Table of electron affinity and band gap for films that contain titanium

Listed below are the calculated electron affinity and band gap of 8 films that contain titanium. All values come from PBEsol+U calculations carried out in SIESTA. The structures entering these calculations were taken from an earlier relaxation with PBEsol.

```
crystal          crystal structure    film  electron affinity (eV)  band gap (eV)
TiSnO4(100)                 Pmn2_1   9.2 Å                   4.832           1.36
TiGe2O6(001)                    C2   5.8 Å                   4.749           2.50
HfTiO4(100)                 Pmn2_1   3.9 Å                   2.982           4.49
ZrTiO4(010)                   P2/c   5.1 Å                   3.992           3.91
TiSiO4(100)                   Cmmm   9.4 Å                   6.471           1.11
TiO2(001)                     Pnma   9.0 Å                   3.189           3.00
BaSrTiSnO6(100)                I-4  11.3 Å                   3.455           2.45
MgTi2O5(001)                  Cmcm  10.0 Å                   3.065           2.75
```

The table shows a tendency for the band gap to be smaller in crystals whose electron affinity is larger. An exception is found in ZrTiO4(010) and MgTi2O5(001): although the electron affinity of ZrTiO4(010) is larger (3.992 eV against 3.065 eV), its band gap is larger than that of MgTi2O5(001) (3.91 eV against 2.75 eV).